Computed densities of states near the Fermi level of crystals of space group P2_1/m that contain silicon

This page collects the densities of states near the Fermi level of 10 crystals of space group P2_1/m that contain silicon, as calculated with PBE in VASP. Structures were not relaxed in these runs but taken from a prior relaxation with PBEsol. No calculation is needed for the mean atomic mass, which is fixed by the chemical formula.

| crystal | mean atomic mass (u) | DOS within 0.2 eV of the Fermi level (states/eV per atom) |
|---|---|---|
| ZrTiSi2 | 48.8 | 0.297 |
| Pd2SiGe | 78.4 | 0.289 |
| TiIrSi2 | 74.1 | 0.540 |
| ZrTiSiGe | 60.0 | 0.366 |
| Ni2SiGe | 54.5 | 0.291 |
| HfNiSiGe | 84.5 | 0.465 |
| NiPdSiGe | 66.5 | 0.366 |
| PdPtSiGe | 100.6 | 0.262 |
| Ru2SiGe | 75.7 | 0.693 |
| TiPtSi2 | 74.8 | 0.322 |

Of all the entries, Ru2SiGe comes out with the highest density of states near the Fermi level (0.693 states/eV per atom) and PdPtSiGe with the lowest density of states near the Fermi level (0.262 states/eV per atom). Knowing the mean atomic mass of a crystal in this table tells one little about its density of states near the Fermi level. The 3 crystals that contain palladium have a mean density of states near the Fermi level of 0.306 states/eV per atom, compared with 0.425 states/eV per atom for the rest. The mean atomic mass of TiIrSi2 and of TiPtSi2 is nearly identical, at 74.1 u and 74.8 u, yet the density of states near the Fermi level is 0.540 states/eV per atom for TiIrSi2 and 0.322 states/eV per atom for TiPtSi2.